The minimum direct gap and ionisation energy given below for 8 films that contain gallium come from calculations with HSE06@PBE in GPAW 26.7.0. Each structure was first relaxed with PBEsol, and these calculations started from the result.

\begin{tabular}{lrrrr}
\hline
crystal & crystal structure & film & minimum direct gap (eV) & ionisation energy (eV) \\
\hline
Li3AlGa2O6(010) & C2/m & 8.6 Å & 4.358 & 7.09 \\
AlGa2N3(11-20) & P3m1 & 4.7 Å & 2.658 & 6.34 \\
Ga3InN4(010) & Cm & 4.9 Å & 1.983 & 6.27 \\
AlGaS3(010) & Cm & 7.2 Å & 2.462 & 6.21 \\
Al2GaP3(11-20) & P3m1 & 7.7 Å & 2.269 & 6.11 \\
Al2Ga2P3Cl3(100) & – & 10 Å, P at the surface & 2.298 & 5.96 \\
Al2Ga2In2As3P3(100) & – & 8 Å, P at the surface & 1.811 & 5.60 \\
AlGa3SbAs3(010) & Cm & 6.1 Å & 0.972 & 5.29 \\
\hline
\end{tabular}

The ionisation energy tends to follow the minimum direct gap, being higher for most crystals whose minimum direct gap is larger. A counterexample is Al2Ga2P3Cl3(100), whose minimum direct gap (2.298 eV) is larger than that of Ga3InN4(010) (1.983 eV) but whose ionisation energy (5.96 eV) is lower than the value for Ga3InN4(010) (6.27 eV). The largest minimum direct gap in the table belongs to Li3AlGa2O6(010), at 4.358 eV, while AlGa3SbAs3(010) has the smallest, at 0.972 eV.